Calculations with PBEsol in the unnamed plane-wave code give the elastic constant C13, elastic constant C11 and minimum optical phonon frequency of 12 crystals of three elements, collected in the table below.

| crystal | C13 (GPa) | C11 (GPa) | min. optical phonon at Γ (cm⁻¹) |
|---|---|---|---|
| GaIn2P3 (P3m1) | 39.7 | 124 | 48.71 |
| Al3Cu2Ag (P4/mmm) | 113.5 | 124 | 52.46 |
| Y2ZnPt (P4/mmm) | 61.9 | 140 | 85.96 |
| Ba3Sc2O6 (I4/mmm) | 63.1 | 159 | 67.57 |
| Ni5CuSn6 (P-3m1) | 94.9 | 168 | 61.11 |
| Cu3Pd3Sn2 (P-6m2) | 118.3 | 200 | 61.23 |
| MgPbO3 (R3c) | 75.5 | 235 | 129.07 |
| ThNi2P2 (P4/nmm) | 133.9 | 265 | 43.72 |
| Ti2MoGe2 (P4/mbm) | 101.1 | 279 | 101.38 |
| ZrAlC2 (R-3m) | 128.6 | 382 | 191.35 |
| YAl4N5 (I4/mmm) | 135.4 | 426 | -159.53 |
| WMoN2 (R3) | 251.7 | 642 | 129.28 |

As a rule, elastic constant C13 and elastic constant C11 rise together in this table. Al3Cu2Ag and MgPbO3 go against this tendency. Al3Cu2Ag has the higher elastic constant C13 (113.5 GPa against 75.5 GPa), yet its elastic constant C11 is lower than that of MgPbO3: 124 GPa compared with 235 GPa. Cu3Pd3Sn2 and Ti2MoGe2 break the pattern too: Cu3Pd3Sn2 has the higher elastic constant C13 of the two (118.3 GPa against 101.1 GPa), yet its elastic constant C11 of 200 GPa is lower than the 279 GPa of Ti2MoGe2. Among the phonon frequencies listed, negative values mark imaginary frequencies, and those indicate that the structure is not stable in its present form.